# Computed ionisation energy, band gap and electron affinity of films that contain silicon

Calculations with PBE+D3 in SIESTA 5.4.2 supplied the ionisation energy, band gap and electron affinity of the 9 films that contain silicon shown in the table. The geometries used here come from an earlier relaxation with PBEsol.

```json
[
  {"crystal": "SiGeSn(100)", "crystal structure": "Imm2", "film": "8.3 Å, H-capped", "ionisation energy (eV)": 4.417, "band gap (eV)": 0.8, "electron affinity (eV)": 3.6},
  {"crystal": "MgSiN2(100)", "crystal structure": "Pna2_1", "film": "13.2 Å", "ionisation energy (eV)": 4.589, "band gap (eV)": 2.3, "electron affinity (eV)": 2.3},
  {"crystal": "Mg2SiSnN4(100)", "crystal structure": "I-4", "film": "11.8 Å", "ionisation energy (eV)": 5.021, "band gap (eV)": 0.2, "electron affinity (eV)": 4.8},
  {"crystal": "SiC(10-10)", "crystal structure": "P6_3mc", "film": "10.7 Å, H-capped", "ionisation energy (eV)": 5.037, "band gap (eV)": 2.6, "electron affinity (eV)": 2.4},
  {"crystal": "Si2GeN4(010)", "crystal structure": "P2_1/m", "film": "7.4 Å", "ionisation energy (eV)": 5.701, "band gap (eV)": 1.0, "electron affinity (eV)": 4.7},
  {"crystal": "MgSiO3(001)", "crystal structure": "C2/c", "film": "7.4 Å", "ionisation energy (eV)": 5.742, "band gap (eV)": 3.1, "electron affinity (eV)": 2.7},
  {"crystal": "SiGeO4(001)", "crystal structure": "P-42_1m", "film": "11.2 Å", "ionisation energy (eV)": 6.271, "band gap (eV)": 0.8, "electron affinity (eV)": 5.4},
  {"crystal": "SiO2(010)", "crystal structure": "Cc", "film": "8.7 Å", "ionisation energy (eV)": 6.551, "band gap (eV)": 1.7, "electron affinity (eV)": 4.9},
  {"crystal": "SnSiO4(100)", "crystal structure": "P-42_1m", "film": "8.9 Å", "ionisation energy (eV)": 7.464, "band gap (eV)": 1.8, "electron affinity (eV)": 5.6}
]
```

Of all entries, the largest electron affinity belongs to SnSiO4(100) (5.6 eV) and the smallest electron affinity to MgSiN2(100) (2.3 eV). The ionisation energy and the electron affinity tend to rise together in this table.

One departure from the trend concerns MgSiO3(001) and Mg2SiSnN4(100). The ionisation energy is 5.742 eV for MgSiO3(001) and 5.021 eV for Mg2SiSnN4(100), while the electron affinity is 2.7 eV and 4.8 eV respectively, so the electron affinity of MgSiO3(001) is smaller. Mg2SiSnN4(100) and SiC(10-10) have nearly the same ionisation energy (5.021 eV and 5.037 eV) but clearly different values of the electron affinity, at 4.8 eV and 2.4 eV. The mean electron affinity is 3.3 eV for the 3 crystals that contain magnesium and 4.4 eV for all other crystals in the table.